**A table of minimum direct gap and electron affinity for sheets that contain chlorine**

The table below lists the minimum direct gap and electron affinity of 13 sheets that contain chlorine, all calculated with PBE+D3(BJ) in GPAW.

| crystal | form | minimum direct gap (eV) | electron affinity (eV) |
|---|---|---|---|
| ZrSnN2Cl2 | single layer | 1.65 | 5.66 |
| Al2PCl | single layer | 1.85 | 5.03 |
| NaNbCl6 | 2 layers | 2.27 | 5.37 |
| CuCl | 2 layers | 2.35 | 3.42 |
| Bi2BrClO2 | single layer | 2.63 | 4.72 |
| CdHgCl4 | single layer | 2.83 | 4.86 |
| AlAgCl4 | 3 layers | 3.13 | 3.49 |
| LiBiCl4 | single layer | 3.16 | 4.55 |
| MgCdCl4 | 3 layers | 4.01 | 3.86 |
| Mg2BrCl3 | 2 layers | 5.46 | 2.37 |
| CaCl2 | turned 180°, Cl over Cl | 5.86 | 2.51 |
| MgCl2 | parallel, Cl over Mg | 6.03 | 2.52 |
| BeCl2 | 3 layers | 6.24 | 1.75 |

Of all the crystals in the table, BeCl2 has the largest minimum direct gap, 6.24 eV, and ZrSnN2Cl2 the smallest, 1.65 eV. The electron affinity and the minimum direct gap tend to move in opposite directions: where the electron affinity is larger, the minimum direct gap is usually smaller. A case that runs against it is LiBiCl4, whose electron affinity of 4.55 eV exceeds the 3.42 eV of CuCl, while its minimum direct gap of 3.16 eV is larger than the value for CuCl, 2.35 eV. Among the crystals, 3 contain magnesium. Their mean minimum direct gap is 5.17 eV, against 3.20 eV for the others.